Each of the 11 crystals that contain germanium below appears with its minimum optical phonon frequency, Young's modulus, Poisson's ratio and Debye temperature. The values come from calculations with PBEsol in the unnamed plane-wave code.

| crystal | min. optical phonon at Γ (cm⁻¹) | Young's modulus (GPa) | Poisson's ratio | elastic Debye temperature (K) |
|---|---|---|---|---|
| NiPtGe (Pmmn) | 58.5 | 146 | 0.38 | 281.20 |
| Hf4PdPt3Ge4 (P-43m) | 96.2 | 169 | 0.32 | 283.68 |
| Fe2Co3Ge (P-3m1) | 91.3 | 233 | 0.32 | 468.74 |
| Ta2NbGe3 (P-3m1) | 86.2 | 178 | 0.32 | 324.07 |
| Ca2Ge3O8 (C2/m) | 138.0 | 162 | 0.31 | 533.65 |
| MgCdGe2P4 (I-4) | 74.3 | 87 | 0.30 | 350.78 |
| Ge11Pb (P3m1) | 24.8 | 89 | 0.26 | 283.39 |
| SiGe3Sn2 (P3m1) | 40.1 | 89 | 0.25 | 292.74 |
| Ca3GeSe4 (Pmmm) | −86.7 | 85 | 0.24 | 320.53 |
| Si4Ge (C2/m) | 90.5 | 146 | 0.23 | 537.18 |
| Si7GeC8 (P3m1) | 94.8 | 424 | 0.17 | 1059.31 |

Ca3GeSe4 has the lowest minimum optical phonon frequency of the set and Ca2Ge3O8 the highest, with −86.7 cm⁻¹ and 138.0 cm⁻¹. On the whole, the minimum optical phonon frequency grows with the Young's modulus: where the Young's modulus is higher, the minimum optical phonon frequency is mostly higher too. Fe2Co3Ge and Ca2Ge3O8 run against this trend: Fe2Co3Ge has the higher Young's modulus (233 GPa against 162 GPa), yet its minimum optical phonon frequency is lower, 91.3 cm⁻¹ against 138.0 cm⁻¹.

We report imaginary phonon frequencies with a minus sign. A negative entry thus signals that the structure, as given, is not stable.